## Crystals of space group Pm, band gaps

For 8 crystals of space group Pm, we calculated the band gaps with HSE06@PBE, using GPAW. The results are collected in the following table. All calculations start from structures relaxed beforehand with PBE+D3(BJ). The mean atomic mass is taken from the formula of each crystal rather than from the calculations.

```
crystal,mean atomic mass (u),band gap (eV)
Hf2PS2Cl,81,0.92
Bi2Sb2Te5S,133,0.54
Mo4Te2Se3S3,81,0.95
Ga8Se5S3,66,1.87
Al8Se5S3,44,1.88
In8Se5S3,88,1.18
Sb3AsTe4Se2,111,0.44
Mo4Se7S,81,1.15
```

Looking at the band gap column, the values range from 0.44 eV for Sb3AsTe4Se2 up to 1.88 eV for Al8Se5S3. The band gap and the mean atomic mass tend to move in opposite directions: where the band gap is larger, the mean atomic mass is usually lower.

This does not hold for In8Se5S3 and Hf2PS2Cl. The band gap of In8Se5S3 is larger (1.18 eV against 0.92 eV), but its mean atomic mass of 88 u is higher than the 81 u of Hf2PS2Cl. Going down the group in the series Al8Se5S3 1.88 eV, Ga8Se5S3 1.87 eV, In8Se5S3 1.18 eV, the band gap falls at every step. The mean band gap is 0.64 eV for the 3 crystals that contain tellurium and 1.40 eV for all others.

A calculation of this kind doesn't tell us whether a crystal can be made. Some of the crystals listed here exist only on paper.